**Calculated surface energy, minimum direct gap and electron affinity for films that contain chlorine**

This table holds surface energy, minimum direct gap and electron affinity for 8 films that contain chlorine. The values come from PBEsol calculations run in VASP.

```
crystal          crystal structure    film  surface energy (J/m²)  minimum direct gap (eV)  electron affinity (eV)
AgCl(110)                rock salt  21.2 Å                   0.38                    0.868                    4.67
AgBi2S3Cl(010)              P2_1/m   6.0 Å                   0.54                    1.035                    4.41
Rb2PdCl6(111)                Fm-3m  17.1 Å                   0.08                    1.302                    5.38
LiInAsCl(11-20)                R3m   8.4 Å                   0.41                    1.578                    3.63
Na3Ag2Cl5(010)                Immm   8.3 Å                   0.18                    2.043                    3.08
KTlCl2(10-10)                P-3m1   3.7 Å                   0.17                    3.397                    2.41
Cs5Br4Cl(100)                 I4/m  11.3 Å                   0.13                    4.096                    1.37
Na2BrCl(110)                P4/mmm   5.8 Å                   0.14                    4.705                    1.99
```

In most pairs, the crystal with the larger minimum direct gap has the smaller electron affinity. Rb2PdCl6(111) and AgCl(110) go against this. The minimum direct gap is 1.302 eV for Rb2PdCl6(111) and 0.868 eV for AgCl(110), while the electron affinity is 5.38 eV for Rb2PdCl6(111) and 4.67 eV for AgCl(110), so Rb2PdCl6(111) has the larger electron affinity despite its larger minimum direct gap. Of all entries, Na2BrCl(110) has the largest minimum direct gap (4.705 eV) and AgCl(110) the smallest minimum direct gap (0.868 eV).